Using UPET 0.3.1, the surface energy and mean nearest-neighbour distance were calculated at the PET-OMAD-S level for 12 films with (110) faces, and the values are summarised in the following table.

```
crystal,crystal structure,film,surface energy (J/m²),mean nearest-neighbour distance (Å)
Ca(110),fcc,13.5 Å,0.500,3.78
Rb2Se3(110),Cmc2_1,18.7 Å,0.170,2.79
LiCdPtSn(110),F-43m,9.2 Å,0.791,2.75
Cs2PtBr6(110),Fm-3m,3.9 Å,0.100,2.71
ZnCdTe2(110),I-42d,11.1 Å,0.289,2.65
LiPd2Ge(110),Heusler,4.2 Å,0.918,2.56
LiGa2Ru(110),Heusler,4.3 Å,1.022,2.52
TiSi(110),Pnma,9.5 Å,2.030,2.44
ZrHfC2(110),P4/mmm,4.7 Å,1.839,2.19
Nb6C5(110),C2/m,4.5 Å,2.852,2.07
Ti2NbN3(110),I4/mmm,6.4 Å,1.127,2.06
TiC(110),zinc blende,11.6 Å,1.950,2.00
```

Crystals with a larger mean nearest-neighbour distance generally have a lower surface energy. Ca(110) and Cs2PtBr6(110) depart from this pattern: with 3.78 Å against 2.71 Å, Ca(110) has the larger mean nearest-neighbour distance, yet its surface energy of 0.500 J/m² is higher than the 0.100 J/m² found for Cs2PtBr6(110).